For 11 crystals that contain rhodium, the formation energy and density were computed at the PET-OMat-S level in UPET and are listed here.

| crystal | structure | formation energy (eV/atom) | density (g/cm³) |
|---|---|---|---|
| TiAlRh2 | P4/mmm | -0.930 | 8.12 |
| Al5Co2Rh3 | C2/m | -0.870 | 7.27 |
| TiAlCoRh | P4mm | -0.739 | 7.30 |
| Rh2SiGe | Pmn2_1 | -0.658 | 8.62 |
| LaRh2B2C | I4/mmm | -0.619 | 8.02 |
| Li2ScTiRh4 | R-3m | -0.609 | 7.59 |
| VRh3 | Cu3Au type | -0.384 | 10.88 |
| Al2Cu5Rh | R-3m | -0.234 | 7.75 |
| Cd2AgRh | Heusler | -0.076 | 10.06 |
| Rh5Ru | C2/m | 0.007 | 12.18 |
| Ni3Rh5 | Cmm2 | 0.040 | 11.06 |

As a tendency, a higher density went with a higher formation energy in this table. TiAlRh2 and Li2ScTiRh4 went against the tendency. The density was higher for TiAlRh2 (8.12 g/cm³) than for Li2ScTiRh4 (7.59 g/cm³), while the formation energy of TiAlRh2 (-0.930 eV/atom) was lower than that of Li2ScTiRh4 (-0.609 eV/atom). VRh3 and Ni3Rh5 had nearly the same density (10.88 g/cm³ and 11.06 g/cm³) but clearly different formation energies (-0.384 eV/atom and 0.040 eV/atom).